Here are 20 films that contain lead with their ionisation energy, electron affinity and minimum direct gap. The values come from PBE calculations run in GPAW.

| crystal | crystal structure | film | ionisation energy (eV) | electron affinity (eV) | minimum direct gap (eV) |
|---|---|---|---|---|---|
| Pb5TeS4(010) | C2/m | 6.5 Å | 4.5 | 4.3 | 0.353 |
| SnPb3Te3Se(110) | P4/mmm | 16.1 Å | 4.2 | 4.0 | 0.170 |
| SnPbSe2(100) | P4/nmm | 4.3 Å | 4.7 | 3.4 | 1.446 |
| MgPbTeSe(11-20) | R3m | 4.3 Å | 5.2 | 3.3 | 2.174 |
| Mg2Pb(110) | antifluorite | 4.9 Å | 3.7 | 3.4 | 0.291 |
| SnPb4Te4Se(100) | Imm2 | 9.1 Å | 4.5 | 3.9 | 0.735 |
| Pb4TeS3(100) | C2/m | 7.1 Å | 5.2 | 4.8 | 0.496 |
| PbCO3(001) | Pnma | 17.1 Å | 5.9 | 2.7 | 3.239 |
| SnPbO2(110) | Imma | 5.9 Å | 4.3 | 3.1 | 1.743 |
| SiPb(10-10) | wurtzite | 3.8 Å | 4.7 | 4.1 | 1.036 |
| Pb3TeSeS(11-20) | P3m1 | 4.4 Å | 4.8 | 3.3 | 1.588 |
| PbF2(111) | fluorite | 13.8 Å | 6.6 | 2.3 | 4.316 |
| CdPbTeS(11-20) | R3m | 4.3 Å | 5.3 | 3.1 | 2.273 |
| GePb3C2(11-20) | P3m1 | 6.0 Å | 3.7 | 3.5 | 0.386 |
| GePbO4(010) | Cmmm | 6.9 Å | 7.6 | 7.2 | 0.429 |
| PbTe(110) | rock salt | 4.6 Å | 4.8 | 3.6 | 1.243 |
| Pb5SeS4(010) | C2/m | 4.3 Å | 4.8 | 3.1 | 1.809 |
| Cd4PbSe5(100) | Imm2 | 4.4 Å | 5.7 | 3.6 | 2.096 |
| Na6PbO5(100) | I4mm | 7.8 Å | 3.7 | 3.5 | 0.195 |
| SnPb2SeS2(010) | Cm | 6.4 Å | 4.3 | 3.7 | 0.908 |

Broadly, the crystals with a larger minimum direct gap are the ones with a smaller electron affinity, though there are exceptions. A case that breaks the pattern is SiPb(10-10). Its minimum direct gap is larger than that of Mg2Pb(110) (1.036 eV vs. 0.291 eV), and still its electron affinity is larger, 4.1 eV against 3.4 eV for Mg2Pb(110). The same thing happens with Pb4TeS3(100) and Na6PbO5(100). The minimum direct gap of Pb4TeS3(100) is larger than that of Na6PbO5(100) (0.496 eV vs. 0.195 eV), yet its electron affinity is larger (4.8 eV vs. 3.5 eV). Of all the crystals listed, GePbO4(010) has the largest electron affinity and PbF2(111) the smallest electron affinity: 7.2 eV and 2.3 eV, respectively.